# Bulk modulus, Young's modulus, density and Poisson's ratio of crystals of four elements

In this exercise we look at 14 crystals of four elements. Their bulk modulus, Young's modulus, density and Poisson's ratio were calculated with PET-OMAD-S+D3(BJ), using UPET, and are listed in the table.

| crystal | structure | bulk modulus (GPa) | Young's modulus (GPa) | density (g/cm³) | Poisson's ratio |
|---|---|---|---|---|---|
| Zr3HfPb4S12 | Pm | 40.67 | 69 | 6.5 | 0.215 |
| WMoSe2S2 | Pm | 76.13 | 122 | 7.9 | 0.233 |
| YScAlN3 | P3m1 | 202.36 | 322 | 5.1 | 0.235 |
| Ga4SbAs2P | P-42m | 67.98 | 95 | 5.3 | 0.267 |
| ZnSiAsP | P-4 | 86.11 | 120 | 4.3 | 0.268 |
| Al2Ga4P3N3 | C222 | 125.57 | 167 | 4.4 | 0.279 |
| Zn2SiGeSb4 | I-4 | 57.42 | 71 | 5.6 | 0.293 |
| Cs2SnPbI6 | Pmc2_1 | 17.23 | 20 | 5.7 | 0.305 |
| In6SbAs2P3 | P31m | 60.94 | 65 | 5.4 | 0.323 |
| Mg3Zn4CdS8 | Pm | 69.51 | 59 | 3.6 | 0.358 |
| Al4Ga3As6N | R3m | 78.35 | 65 | 4.6 | 0.363 |
| Mg2AlAgS4 | I-42m | 67.36 | 52 | 3.1 | 0.371 |
| Mg4AsBr4Cl | P-6 | 34.24 | 25 | 3.3 | 0.376 |
| Mg3ZnCd4S8 | Pm | 64.00 | 46 | 3.9 | 0.380 |

Of all the crystals listed, WMoSe2S2 has the highest density (7.9 g/cm³) and Mg2AlAgS4 the lowest (3.1 g/cm³). On the whole, the Poisson's ratio is lower where the density is higher. The tendency does not hold for Cs2SnPbI6 and YScAlN3: Cs2SnPbI6 has the higher density, 5.7 g/cm³ against 5.1 g/cm³, but a higher Poisson's ratio, 0.305 against 0.235. A second exception involves In6SbAs2P3 and ZnSiAsP. In6SbAs2P3 has the higher density (5.4 g/cm³ against 4.3 g/cm³), yet its Poisson's ratio of 0.323 is higher than the 0.268 found for ZnSiAsP. A mean density of 3.5 g/cm³ is found for the 4 crystals that contain magnesium, and one of 5.5 g/cm³ for the others.